Films with (100) faces: surface energy and mean nearest-neighbour distance

The table lists surface energy and mean nearest-neighbour distance for 13 films with (100) faces. All values were calculated with PET-OMat-S in UPET.

| crystal | crystal structure | film | surface energy (J/m²) | mean nearest-neighbour distance (Å) |
|---|---|---|---|---|
| ZrWTe8(100) | P422 | 19.8 Å | 0.06 | 2.873 |
| Ti2SiGe3(100) | C2 | 6.5 Å | 1.41 | 2.588 |
| TiSe(100) | Pnma | 12.8 Å | 1.44 | 2.563 |
| TaMo2(100) | Fmmm | 4.8 Å | 3.06 | 2.560 |
| TiGe2(100) | Fddd | 5.0 Å | 1.39 | 2.539 |
| ScNbSi2(100) | Pmn2_1 | 7.3 Å | 1.66 | 2.533 |
| BaNi2As2(100) | I4/mmm | 6.2 Å | 0.64 | 2.515 |
| Al4Ni3Pt(100) | Cmmm | 8.7 Å | 2.02 | 2.486 |
| FeCo2Ni3(100) | C2/m | 8.0 Å | 2.04 | 2.447 |
| TiNiSi(100) | Pnma | 6.2 Å | 2.46 | 2.346 |
| Ni2RuSi6(100) | I4/mmm | 3.9 Å | 1.28 | 2.336 |
| CoP2(100) | P2_1/c | 10.1 Å | 1.00 | 2.188 |
| TiNbO4(100) | Cmmm | 10.0 Å | 0.78 | 1.944 |

ZrWTe8(100) has the largest mean nearest-neighbour distance in the table, 2.873 Å. TiNbO4(100) has the smallest, 1.944 Å. Here the surface energy varies without a clear connection to the mean nearest-neighbour distance.